The density of states near the Fermi level and mean nearest-neighbour distance shown here for 13 crystals of four elements were obtained by calculation, with PBE as the method and VASP as the program.

<table>
<tr><th>crystal</th><th>structure</th><th>DOS within 0.2 eV of the Fermi level (states/eV per atom)</th><th>mean nearest-neighbour distance (Å)</th></tr>
<tr><td>Cu3Ag3SnSb</td><td>Pmm2</td><td>0.23</td><td>2.7995</td></tr>
<tr><td>Li4GaAu2Pb</td><td>R3m</td><td>0.29</td><td>2.6949</td></tr>
<tr><td>Zr2Hf2NbN5</td><td>I4/mmm</td><td>0.31</td><td>2.2450</td></tr>
<tr><td>Li2VInO4</td><td>P2/m</td><td>0.35</td><td>2.1119</td></tr>
<tr><td>ZnHgTeS</td><td>P4/mmm</td><td>0.35</td><td>2.7813</td></tr>
<tr><td>ZrHf2Nb2N5</td><td>R-3m</td><td>0.37</td><td>2.2418</td></tr>
<tr><td>MgCu2PbTe4</td><td>I-4</td><td>0.43</td><td>2.6746</td></tr>
<tr><td>Hf2TiNbN4</td><td>I-4m2</td><td>0.43</td><td>2.2048</td></tr>
<tr><td>Pb2AsPS6</td><td>C2/m</td><td>0.44</td><td>2.4665</td></tr>
<tr><td>Sc2Ni3Ru3C2</td><td>P-4m2</td><td>0.65</td><td>2.1385</td></tr>
<tr><td>Ba3Hf3Al2N2</td><td>P-4m2</td><td>0.68</td><td>2.5613</td></tr>
<tr><td>K2NbBr3Cl3</td><td>R3m</td><td>0.92</td><td>2.7460</td></tr>
<tr><td>MnCoPdPt</td><td>Pmmm</td><td>1.12</td><td>2.6848</td></tr>
</table>

Between the density of states near the Fermi level and the mean nearest-neighbour distance there is no clear relation in this table. No crystal in the table exceeds Cu3Ag3SnSb in mean nearest-neighbour distance, which reaches 2.7995 Å there, and none falls below Li2VInO4, at 2.1119 Å.